The table reports density and volume per atom for 11 crystals of two elements. These values were not measured but calculated, with PBE in VASP. It should be kept in mind that the mean atomic mass follows from the formula and is not a calculated result.

| crystal | density (g/cm³) | mean atomic mass (u) | volume per atom (Å³) |
|---|---|---|---|
| V3Sn (Pm-3n) | 7.38 | 67.9 | 15.278 |
| Mn3Ga (Pm-3n) | 8.44 | 58.6 | 11.539 |
| BiSe (rock salt) | 8.18 | 144.0 | 29.233 |
| Ga2S3 (Cc) | 3.47 | 47.1 | 22.547 |
| V3Rh (Pm-3n) | 7.80 | 63.9 | 13.619 |
| TaIn (CsCl type) | 12.47 | 147.9 | 19.698 |
| Ta4N5 (I4/m) | 12.92 | 88.2 | 11.334 |
| ZnPb (R-3m) | 9.00 | 136.3 | 25.147 |
| Mn3Ga (Cmcm) | 7.83 | 58.6 | 12.435 |
| BeTe (NiAs type) | 5.86 | 68.3 | 19.343 |
| ZrN (P6_3/mmc) | 6.14 | 52.6 | 14.220 |

Values of the density range from 3.47 g/cm³ for Ga2S3 to 12.92 g/cm³ for Ta4N5. In most cases, the mean atomic mass is higher where the density is higher.

Counter to the trend, Mn3Ga (Pm-3n) shows a mean atomic mass of 58.6 u, which is lower than the 68.3 u found for BeTe, even though Mn3Ga (Pm-3n) has the higher density (8.44 g/cm³ against 5.86 g/cm³). That BeTe is less dense than Mn3Ga (Pm-3n) despite its heavier atoms follows from the volume per atom: 19.343 Å³ for BeTe, compared with 11.539 Å³ for Mn3Ga (Pm-3n).